A look at surface energy and mean nearest-neighbour distance in films that contain titanium

For 9 films that contain titanium, we calculated the surface energy and mean nearest-neighbour distance with PET-OMat-S, using UPET, and gathered the results in the table.

| crystal | crystal structure | film | surface energy (J/m²) | mean nearest-neighbour distance (Å) |
|---|---|---|---|---|
| Ti2NbN3(001) | I4/mmm | 19.2 Å | 1.17 | 2.1080 |
| TiPdSi(110) | half-Heusler | 4.1 Å | 1.74 | 2.4566 |
| Ti6CN5(010) | C2/m | 9.0 Å | 2.56 | 2.0538 |
| Hf2TiC3(001) | Immm | 9.6 Å | 3.11 | 2.1626 |
| TiNbSi4(010) | Amm2 | 7.0 Å | 1.87 | 2.4854 |
| TiVSi2(010) | Cmmm | 6.3 Å | 1.08 | 2.5360 |
| TiNi3(0001) | P6_3/mmc | 18.5 Å | 2.07 | 2.4937 |
| Ti2HgSn(110) | Pmmm | 9.7 Å | 0.94 | 2.8805 |
| ZrTiO4(100) | P-42_1m | 4.8 Å | 0.74 | 1.8720 |

No crystal in the table exceeds the mean nearest-neighbour distance of Ti2HgSn(110), at 2.8805 Å, and none falls below that of ZrTiO4(100), at 1.8720 Å. In this table, mean nearest-neighbour distance and surface energy show no clear connection.